Calculated formation energy, mean nearest-neighbour distance and density of states near the Fermi level for crystals that contain hafnium

Listed here are 9 crystals that contain hafnium with their formation energy, mean nearest-neighbour distance and density of states near the Fermi level. These are calculated values, obtained with PBEsol in the unnamed code, not measurements. The mean atomic mass listed here follows from the formula alone and is not an output of the calculations.

<table>
<tr><th>crystal</th><th>formation energy (eV/atom)</th><th>mean nearest-neighbour distance (Å)</th><th>DOS within 0.2 eV of the Fermi level (states/eV per atom)</th><th>mean atomic mass (u)</th></tr>
<tr><td>Hf2TaNbC4 (P4/mmm)</td><td>−0.84</td><td>2.2427</td><td>0.286</td><td>84.9</td></tr>
<tr><td>Hf2WC3 (I4/mmm)</td><td>−0.62</td><td>2.2088</td><td>0.345</td><td>96.1</td></tr>
<tr><td>HfTi3Si3Ge (Pm)</td><td>−0.80</td><td>2.5015</td><td>0.354</td><td>59.9</td></tr>
<tr><td>HfNb3N4 (I4/mmm)</td><td>−1.34</td><td>2.2047</td><td>0.459</td><td>64.2</td></tr>
<tr><td>ZrHfAl4 (F-43m)</td><td>−0.50</td><td>2.7793</td><td>0.356</td><td>62.9</td></tr>
<tr><td>Hf2NbN3 (P-3m1)</td><td>−1.65</td><td>2.2188</td><td>0.335</td><td>82.0</td></tr>
<tr><td>HfRu (CsCl type)</td><td>−0.76</td><td>2.7796</td><td>0.216</td><td>139.8</td></tr>
<tr><td>HfNbSi2 (P4/mmm)</td><td>−0.41</td><td>2.5952</td><td>0.617</td><td>81.9</td></tr>
<tr><td>Hf2TiMoN4 (I4/mmm)</td><td>−1.48</td><td>2.1650</td><td>0.564</td><td>69.6</td></tr>
</table>

Broadly, the formation energy follows the mean nearest-neighbour distance: a larger mean nearest-neighbour distance mostly goes with a higher formation energy. Compare Hf2TaNbC4 with Hf2WC3: the mean nearest-neighbour distance of Hf2TaNbC4 is larger (2.2427 Å against 2.2088 Å), while its formation energy is lower (−0.84 eV/atom against −0.62 eV/atom). This runs against the tendency. Of the crystals listed, HfRu has the largest mean nearest-neighbour distance, at 2.7796 Å, and Hf2TiMoN4 has the smallest mean nearest-neighbour distance, at 2.1650 Å.

It should be kept in mind that not every crystal listed here is known to be makeable. Some have so far been studied only in calculations.